# Selected crystals that contain silicon: calculated electronic permittivity, Poisson's ratio and birefringence

This table contains calculated electronic permittivity, Poisson's ratio and birefringence for 9 crystals that contain silicon. Method: PBEsol. Code: VASP.

| crystal | electronic relative permittivity | Poisson's ratio | birefringence, extraordinary less ordinary index |
|---|---|---|---|
| La2CdSiO6 (R-3) | 4.89 | 0.37 | -0.08 |
| Cs2SiF6 (Fm-3m) | 2.06 | 0.34 | 0.00 |
| HfPtSi (half-Heusler) | 15.29 | 0.32 | 0.00 |
| Hf2SiGeO8 (I-4) | 4.51 | 0.32 | -0.04 |
| SnSiO4 (I4_1/amd) | 3.91 | 0.31 | 0.02 |
| ZnSiN2 (R-3m) | 6.74 | 0.28 | 0.16 |
| ZrSi5N8 (F-43m) | 6.42 | 0.28 | 0.00 |
| SiS2 (I-42d) | 5.49 | 0.21 | 0.03 |
| Si4SnC5 (P3m1) | 7.66 | 0.20 | 0.10 |

The Poisson's ratio ranges from 0.20 for Si4SnC5 to 0.37 for La2CdSiO6. A higher birefringence mostly goes with a lower Poisson's ratio in these crystals. Counter to this, Cs2SiF6 combines a higher birefringence than Hf2SiGeO8 (0.00 against -0.04) with a higher Poisson's ratio (0.34 against 0.32). For the 3 members that contain oxygen, the mean Poisson's ratio is 0.33. For all other members it is 0.27.